**Calculated lattice parameter a and Fermi velocity of crystals of the Cu3Au type**

Using SCAN as implemented in GPAW, the lattice parameter a and Fermi velocity were computed for 8 crystals of the Cu3Au type. The table summarizes these values.

| crystal | a (Å) | mean Fermi velocity (×10⁵ m/s) |
|---|---|---|
| InPt3 | 3.9785 | 4.101 |
| InAg3 | 4.1687 | 12.715 |
| ScPd3 | 3.9659 | 3.998 |
| YTl3 | 4.6933 | 6.949 |
| YAl3 | 4.2409 | 8.356 |
| HfIr3 | 3.9032 | 5.125 |
| YGa3 | 4.2299 | 8.065 |
| Al3Cu | 3.8851 | 12.245 |

The lattice parameter a ranges from 3.8851 Å for Al3Cu to 4.6933 Å for YTl3. Sorting the crystals by Fermi velocity reveals no consistent pattern in their lattice parameter a.